The values in the following table are the density of states near the Fermi level and work function of 12 single layers. I obtained them from r2SCAN+rVV10 calculations carried out in VASP. The structures used here had been relaxed beforehand with rev-vdW-DF2, not with the method of the calculations themselves.

```json
[
  {"crystal": "Ni2SbTe2", "DOS within 0.2 eV of the Fermi level (states/eV per atom)": 0.43, "work function (eV)": 4.88},
  {"crystal": "CuBr2", "DOS within 0.2 eV of the Fermi level (states/eV per atom)": 0.90, "work function (eV)": 6.22},
  {"crystal": "MnOF", "DOS within 0.2 eV of the Fermi level (states/eV per atom)": 0.17, "work function (eV)": 7.15},
  {"crystal": "Ta2PdSe6", "DOS within 0.2 eV of the Fermi level (states/eV per atom)": 0.11, "work function (eV)": 5.16},
  {"crystal": "HfTaTe4", "DOS within 0.2 eV of the Fermi level (states/eV per atom)": 0.50, "work function (eV)": 4.53},
  {"crystal": "MnFeP2S6", "DOS within 0.2 eV of the Fermi level (states/eV per atom)": 0.41, "work function (eV)": 5.39},
  {"crystal": "PtTe", "DOS within 0.2 eV of the Fermi level (states/eV per atom)": 0.56, "work function (eV)": 4.83},
  {"crystal": "FeI2", "DOS within 0.2 eV of the Fermi level (states/eV per atom)": 0.89, "work function (eV)": 5.00},
  {"crystal": "FeBr2", "DOS within 0.2 eV of the Fermi level (states/eV per atom)": 0.81, "work function (eV)": 5.23},
  {"crystal": "CoMoSe2S2", "DOS within 0.2 eV of the Fermi level (states/eV per atom)": 0.37, "work function (eV)": 5.22},
  {"crystal": "CrTe2", "DOS within 0.2 eV of the Fermi level (states/eV per atom)": 0.41, "work function (eV)": 5.55},
  {"crystal": "TiSe2", "DOS within 0.2 eV of the Fermi level (states/eV per atom)": 0.22, "work function (eV)": 5.44}
]
```

In this table the work function and the density of states near the Fermi level show no clear relation.